For 6 crystals of space group R3 that contain oxygen, the table gives the net spin moment per atom and volume per atom. The values come from calculations with PBE+U, carried out in VASP 6.6.1.

| crystal | net moment per atom (μB) | volume per atom (Å³) |
|---|---|---|
| MnNi2SeO6 | 0.500 | 10.5 |
| Mn3AlB6O15 | 0.480 | 11.6 |
| KFeAs3O9 | 0.286 | 18.1 |
| CsMnAs3O9 | 0.000 | 20.0 |
| VGa3O6 | 0.000 | 10.3 |
| Li7VO6 | 0.000 | 8.8 |

Of the crystals in the table, 3 contain manganese. Their net spin moment per atom averages 0.327 μB, against 0.095 μB for the others. Within this set, knowing the net spin moment per atom of a crystal says little about its volume per atom.